I used VASP with AM05 to calculate the volume per atom and maximum zone-centre phonon frequency without LO shift for 10 crystals of two elements. The table gives the values I obtained.

| crystal | structure | volume per atom (Å³) | max. phonon at Γ, no LO shift (cm⁻¹) |
|---|---|---|---|
| NiC | rock salt | 8.1 | 115.54 |
| YCu | CsCl type | 20.2 | 147.13 |
| YZn | CsCl type | 22.0 | 149.57 |
| Cd2C | antifluorite | 16.2 | 163.98 |
| AgAu | P4/mmm | 16.7 | 164.50 |
| Ir3Pb | Cu3Au type | 15.9 | 172.94 |
| NbMo | CsCl type | 16.2 | 260.60 |
| MgS | zinc blende | 22.7 | 328.34 |
| LiAg | CsCl type | 15.1 | 341.00 |
| VC | rock salt | 8.7 | 576.29 |

Comparing the volume per atom with the maximum zone-centre phonon frequency without LO shift, I did not see a consistent pattern in these crystals. Averaged over the 3 crystals that contain carbon, the volume per atom is 11.0 Å³. For the remaining crystals the average is 18.4 Å³.